This entry collects the gap between filled and empty levels and defect formation energy of 10 point defects in crystals that contain nitrogen. The values are results of PBE calculations performed with Quantum ESPRESSO 7.5.

```
crystal     crystal structure                                             defect  gap between filled and empty levels (eV)  defect formation energy (eV)
Si3GeSn2N8               Imm2                Si-on-Sn antisite, cell of 28 atoms                                      1.52                         −3.43
Si3Ge3N8                 R-3m                Si-on-Ge antisite, cell of 28 atoms                                      1.71                         −2.53
Al3Ga2InN6                 Cm  Al-on-Ga antisite (site 2 of 2), cell of 36 atoms                                      2.11                         −1.88
B2PN                     P3m1                  P-on-N antisite, cell of 36 atoms                                      0.44                          0.10
Ge2SnN4                  Imma  Sn-on-Ge antisite (6-fold site), cell of 28 atoms                                      0.65                          0.56
Ga5InN6                  P3m1          N vacancy (site 1 of 6), cell of 35 atoms                                      0.00                          3.38
Sc6GaIn2N9              P-31m          N vacancy (site 3 of 3), cell of 35 atoms                                      0.00                          3.77
ScGaInN3                 P3m1                  Ga interstitial, cell of 25 atoms                                      0.00                          5.03
SiGe5N8                 F-43m         Ge vacancy (4-fold site), cell of 27 atoms                                      0.12                          7.84
Sc4AlN5                  C2/m         Sc vacancy (site 1 of 2), cell of 29 atoms                                      0.00                          8.98
```

The mean gap between filled and empty levels is 0.00 eV for the 3 crystals that contain scandium, as against 0.94 eV for the rest of the table. The gap between filled and empty levels generally decreases as the defect formation energy increases. Where the defect formation energy is higher, the gap between filled and empty levels is for the most part smaller. The tendency does not hold for the Ge vacancy in SiGe5N8 and the N vacancy in Ga5InN6. With a defect formation energy of 7.84 eV, the Ge vacancy in SiGe5N8 lies above the N vacancy in Ga5InN6 at 3.38 eV, yet the gap between filled and empty levels of the Ge vacancy in SiGe5N8 is larger, with 0.12 eV against 0.00 eV.